## Calculated band gap and electron affinity for films that contain tin

Using VASP, the band gap and electron affinity of the 7 films that contain tin collected in this table were computed with r2SCAN. Prior to computing the properties, each structure was relaxed with PBEsol.

```
crystal       crystal structure                   film  band gap (eV)  electron affinity (eV)
PbSnS2(110)              P4/mmm                  5.8 Å          1.666                     2.7
Si3Sn(100)                 Pmma        5.9 Å, H-capped          1.466                     3.5
Si2Sn(010)                 Imm2        6.1 Å, H-capped          1.302                     3.7
ZnSnSb2(110)              I-42d                  8.9 Å          0.179                     4.5
ZrSnS4(110)                   –  8 Å, S at the surface          1.178                     5.2
Cs2SnI6(111)              Fm-3m                 13.3 Å          0.570                     5.3
SnO2(100)                rutile                  7.1 Å          2.120                     6.2
```

Across the table, the electron affinity ranges from 2.7 eV for PbSnS2(110) to 6.2 eV for SnO2(100). Here the electron affinity and the band gap appear to be largely unrelated.